Data set: maximum atomic spin moment and defect formation energy of point defects in crystals that contain iron

The table below covers 6 point defects in crystals that contain iron and gives the maximum atomic spin moment and defect formation energy of each. PBEsol calculations in VASP 6.6.1 supply every value.

```
crystal    crystal structure                                                     defect  max. spin moment of an atom (μB)  defect formation energy (eV)
AlFeBi2O6                 R3                        Fe-on-Al antisite, cell of 40 atoms                              3.95                           4.5
Mg3FeF8                 Cmmm                  F vacancy (site 1 of 3), cell of 23 atoms                              3.60                           5.9
Fe3Co2Ni              P4/mmm                               Ni vacancy, cell of 23 atoms                              2.72                           1.4
Fe8Co3Ni               Pm-3m                        Fe-on-Co antisite, cell of 24 atoms                              2.71                           0.5
FeCo2WSb2               Pmma  Co vacancy (next to 2 Fe, 5 Sb and 4 W), cell of 23 atoms                              2.50                          -0.1
FeCo3                 P4/mmm                        Co-on-Fe antisite, cell of 32 atoms                              2.46                           0.0
```

The data show a tendency for the maximum atomic spin moment to follow the defect formation energy, so crystals with a higher defect formation energy mostly show a larger maximum atomic spin moment. The tendency does not hold for the F vacancy in Mg3FeF8 and the Fe-on-Al antisite in AlFeBi2O6. Although the F vacancy in Mg3FeF8 has a higher defect formation energy (5.9 eV, against 4.5 eV for the Fe-on-Al antisite in AlFeBi2O6), its maximum atomic spin moment of 3.60 μB is smaller than the 3.95 μB of the Fe-on-Al antisite in AlFeBi2O6. The defect formation energy ranges from -0.1 eV for the Co vacancy in FeCo2WSb2 to 5.9 eV for the F vacancy in Mg3FeF8.

The data set treats every defect as neutral and takes the pure elements as the source and sink of exchanged atoms.